The table lists 9 films that contain palladium with their work function, maximum atomic spin moment and density of states near the Fermi level, calculated with LDA in GPAW 26.7.0. Relaxation of the structures had been done with PBEsol in advance.

| crystal | crystal structure | film | work function (eV) | max. spin moment of an atom (μB) | DOS within 0.2 eV of the Fermi level (states/eV per atom) |
|---|---|---|---|---|---|
| Co2PdPt(001) | – | 9 Å, Pt at the surface | 5.6 | 1.874 | 1.29 |
| Ni2Pd3(111) | – | 11 Å, Ni at the surface | 5.2 | 0.881 | 2.02 |
| NiPd(001) | – | 9 Å, Pd at the surface | 5.3 | 0.822 | 1.58 |
| Fe2CoPd(110) | P4/mmm | 3.8 Å | 4.9 | 2.812 | 0.84 |
| Ni2PdPt(001) | – | 9 Å, Pt at the surface | 5.8 | 0.761 | 1.65 |
| Co2Pd3(111) | – | 11 Å, Co at the surface | 5.1 | 1.985 | 1.27 |
| Co3Pd2Ir(100) | – | 8 Å, Ir at the surface | 5.0 | 1.908 | 1.35 |
| CoPd(001) | – | 9 Å, Pd at the surface | 5.2 | 1.902 | 1.35 |
| Ni2Pd(100) | Immm | 6.5 Å | 4.9 | 0.825 | 1.87 |

The largest maximum atomic spin moment in the table is found for Fe2CoPd(110) (2.812 μB), the smallest for Ni2PdPt(001) (0.761 μB). A larger maximum atomic spin moment tends to go with a lower density of states near the Fermi level, though not in every case. Against the tendency, the density of states near the Fermi level of Ni2Pd3(111) is higher than that of NiPd(001) (2.02 states/eV per atom against 1.58 states/eV per atom), although Ni2Pd3(111) has the larger maximum atomic spin moment (0.881 μB against 0.822 μB). Averaged over the 4 crystals that contain nickel, the maximum atomic spin moment is 0.822 μB. Over the remaining crystals it is 2.096 μB.